Results for crystals of space group I-4m2: Poisson's ratio and effective hole mass

Below are Poisson's ratio and effective hole mass of 9 crystals of space group I-4m2. All values come from PBEsol calculations run in the unnamed plane-wave code.

```
crystal      Poisson's ratio  hole mass (mₑ)
MgZn4O5                 0.37            0.63
Mg2Zn2CdSe5             0.34            0.35
Zn3Cd2SeS4              0.34            0.32
LaTaSiGeO8              0.33            1.20
ZrHfGe2O8               0.32            2.33
YTaSi2O8                0.30            2.42
AlGa2In2N5              0.29            0.26
HfTiSi2S8               0.29            0.96
AlGa2As3                0.25            0.13
```

No clear link between the Poisson's ratio and the effective hole mass is visible here. The mean Poisson's ratio is 0.35 among the 3 crystals that contain zinc and 0.30 among the rest. The Poisson's ratio ranges from 0.25 for AlGa2As3 to 0.37 for MgZn4O5.